Below are the density of states near the Fermi level and change in volume per atom of 7 point defects in crystals that contain silicon. All values come from PBEsol calculations run in VASP.

| crystal | crystal structure | defect | DOS within 0.4 eV of the Fermi level (states/eV per atom) | change in volume (%) |
|---|---|---|---|---|
| Si4GeSn | Cm | P-doped, cell of 36 atoms | 0.12 | −0.2 |
| Si3GeC2 | C222 | Sn-doped, cell of 24 atoms | 0.12 | 1.7 |
| Si2GeSnC2 | I-4m2 | P-doped, cell of 30 atoms | 0.14 | −3.3 |
| TiVSi4 | P2_1/m | 12.5% Zn | 0.36 | 0.7 |
| TiSi2 | Fddd | 4.17% Ga | 0.38 | 0.7 |
| VCo4Ni3Si4 | Pm | Al-doped, cell of 24 atoms | 0.76 | 1.8 |
| NdPd2Si2 | I4/mmm | 25% Zn, +1.6% biaxial strain in the (001) plane | 1.47 | 0.2 |

The data give no clear connection between density of states near the Fermi level and change in volume per atom.